## Table of elastic constant C11, density of states near the Fermi level and volume per atom for crystals that contain tantalum

The following table gives calculated values for 17 crystals that contain tantalum: the elastic constant C11, density of states near the Fermi level and volume per atom, obtained with r2SCAN in the unnamed code.

```
crystal             C11 (GPa)  DOS within 0.2 eV of the Fermi level (states/eV per atom)  volume per atom (Å³)
TaRhRu2 (P4/mmm)       418.73                                                      0.919                14.474
Ta2CuIr (I4/mmm)       272.73                                                      0.719                15.294
TaWGe (I4mm)           305.72                                                      0.657                16.149
TiTaAlRh (P4mm)        342.10                                                      0.624                15.772
Ta3AlRu2 (P4/mmm)      420.83                                                      0.596                16.233
TaMoN (P3m1)           408.09                                                      0.593                12.835
Ta3GaRu2 (P4/mmm)      417.23                                                      0.561                16.132
TiTaSi2 (R-3m)         210.54                                                      0.559                16.633
TaPd (P4/nmm)          271.72                                                      0.502                16.389
TaRh3 (Cu3Au type)     446.11                                                      0.492                14.420
Ti2TaAl5 (P4/mmm)      203.71                                                      0.469                15.920
Ta2Mo2CN (I-4m2)       561.76                                                      0.431                12.759
Zr2HfTaN4 (P-6m2)      548.04                                                      0.354                11.524
TiTaCN (P4/mmm)        568.66                                                      0.334                10.346
Ta3MoC2 (P3m1)         495.31                                                      0.290                13.462
TaWGe4 (P4/mmm)        297.47                                                      0.262                15.542
TaN (wurtzite)         345.65                                                      0.172                12.943
```

The elastic constant C11 ranges from 203.71 GPa for Ti2TaAl5 to 568.66 GPa for TiTaCN. On the whole, the volume per atom and the elastic constant C11 move in opposite directions: where the volume per atom is larger, the elastic constant C11 is mostly lower. Compare Ta3AlRu2 with Ta2CuIr: the volume per atom is larger for Ta3AlRu2 (16.233 Å³) than for Ta2CuIr (15.294 Å³), while the elastic constant C11 of Ta3AlRu2 (420.83 GPa) is higher than that of Ta2CuIr (272.73 GPa). This is an exception to the tendency. Likewise, the tendency does not hold for TaRhRu2 and TaN. TaRhRu2 has the larger volume per atom of the two (14.474 Å³, while TaN has 12.943 Å³), and yet its elastic constant C11 (418.73 GPa) is higher than that of TaN (345.65 GPa). Ta2Mo2CN and TaN have nearly the same volume per atom (12.759 Å³ and 12.943 Å³), but clearly different values of elastic constant C11: 561.76 GPa and 345.65 GPa. The calculations say nothing about whether all of these crystals can be made. Some of them have so far only been described on paper.